Worked example with crystals of space group Pmm2: formation energy, mean nearest-neighbour distance and density

The table below lists the formation energy, mean nearest-neighbour distance and density of 11 crystals of space group Pmm2, all calculated with PBEsol in VASP.

<table>
<tr><th>crystal</th><th>formation energy (eV/atom)</th><th>mean nearest-neighbour distance (Å)</th><th>density (g/cm³)</th></tr>
<tr><td>Zr2HfMoN4</td><td>-1.5659</td><td>2.2035</td><td>9.50</td></tr>
<tr><td>Al4NiCu2Rh</td><td>-0.5543</td><td>2.5174</td><td>6.48</td></tr>
<tr><td>BaMg2PbSb</td><td>-0.5358</td><td>3.0304</td><td>5.79</td></tr>
<tr><td>AlBPN</td><td>-0.4315</td><td>1.7866</td><td>3.10</td></tr>
<tr><td>TiAlNi6</td><td>-0.4253</td><td>2.4697</td><td>7.95</td></tr>
<tr><td>ZrTiMo2Si4</td><td>-0.4097</td><td>2.5735</td><td>5.98</td></tr>
<tr><td>TiTaAl4Ni2</td><td>-0.3107</td><td>2.5429</td><td>6.63</td></tr>
<tr><td>TiZnCdPd</td><td>-0.2179</td><td>2.7127</td><td>8.62</td></tr>
<tr><td>Fe2NiPd</td><td>0.0310</td><td>2.5239</td><td>9.55</td></tr>
<tr><td>SiGe2Pb</td><td>0.2445</td><td>2.5137</td><td>6.08</td></tr>
<tr><td>MgAlB2C2</td><td>0.2626</td><td>1.8476</td><td>2.54</td></tr>
</table>

The highest density belongs to Fe2NiPd, at 9.55 g/cm³. At the other end sits MgAlB2C2, whose density of 2.54 g/cm³ is the lowest in the table. Within this table, knowing the density of a crystal does not help to predict its mean nearest-neighbour distance in any clear way.